## Maximum atomic spin moment and gap between filled and empty levels for point defects in crystals that contain chromium

The data set covers 13 point defects in crystals that contain chromium. For each crystal it gives maximum atomic spin moment and gap between filled and empty levels, calculated with r2SCAN using VASP. The input structures had been relaxed with PBEsol.

```json
[
  {"crystal": "NaCrO2", "crystal structure": "C2/m", "defect": "Cr-on-Na antisite, cell of 32 atoms", "max. spin moment of an atom (μB)": 4.3, "gap between filled and empty levels (eV)": 0.03},
  {"crystal": "ZnCr2O4", "crystal structure": "spinel", "defect": "Zn vacancy, cell of 27 atoms", "max. spin moment of an atom (μB)": 2.8, "gap between filled and empty levels (eV)": 0.00},
  {"crystal": "NaLiCrO4", "crystal structure": "Cmcm", "defect": "Ta-doped, cell of 28 atoms", "max. spin moment of an atom (μB)": 0.3, "gap between filled and empty levels (eV)": 0.00},
  {"crystal": "Cr3AlCl4O4", "crystal structure": "–", "defect": "Cr vacancy (6-fold site), sheet, cell of 23 atoms", "max. spin moment of an atom (μB)": 2.6, "gap between filled and empty levels (eV)": 0.09},
  {"crystal": "CrF3", "crystal structure": "R-3c", "defect": "12.5% Zn", "max. spin moment of an atom (μB)": 2.8, "gap between filled and empty levels (eV)": 0.00},
  {"crystal": "VCr2O6", "crystal structure": "P4_2/mnm", "defect": "Nb-doped, cell of 36 atoms", "max. spin moment of an atom (μB)": 2.5, "gap between filled and empty levels (eV)": 0.00},
  {"crystal": "CrCuS2", "crystal structure": "R3m", "defect": "S-on-Cu antisite, cell of 28 atoms", "max. spin moment of an atom (μB)": 3.0, "gap between filled and empty levels (eV)": 0.00},
  {"crystal": "Li3CrO4", "crystal structure": "Pmn2_1", "defect": "Li-on-Cr antisite, cell of 32 atoms", "max. spin moment of an atom (μB)": 0.6, "gap between filled and empty levels (eV)": 0.71},
  {"crystal": "MgCr2O4", "crystal structure": "I4_1/amd", "defect": "Cr-on-Mg antisite, cell of 28 atoms", "max. spin moment of an atom (μB)": 3.5, "gap between filled and empty levels (eV)": 0.43},
  {"crystal": "NaCrS2", "crystal structure": "R-3m", "defect": "Co-doped, cell of 28 atoms", "max. spin moment of an atom (μB)": 3.0, "gap between filled and empty levels (eV)": 1.66},
  {"crystal": "CrH12IN4Cl2", "crystal structure": "C2/m", "defect": "I-on-Cl antisite, cell of 40 atoms", "max. spin moment of an atom (μB)": 3.0, "gap between filled and empty levels (eV)": 2.63},
  {"crystal": "CuCrO2", "crystal structure": "C2/m", "defect": "Co-doped, cell of 32 atoms", "max. spin moment of an atom (μB)": 2.8, "gap between filled and empty levels (eV)": 1.46},
  {"crystal": "HfCrCuSe4", "crystal structure": "P2/m", "defect": "Se interstitial, cell of 29 atoms", "max. spin moment of an atom (μB)": 3.1, "gap between filled and empty levels (eV)": 0.00}
]
```

In this table, gap between filled and empty levels and maximum atomic spin moment show no clear relation.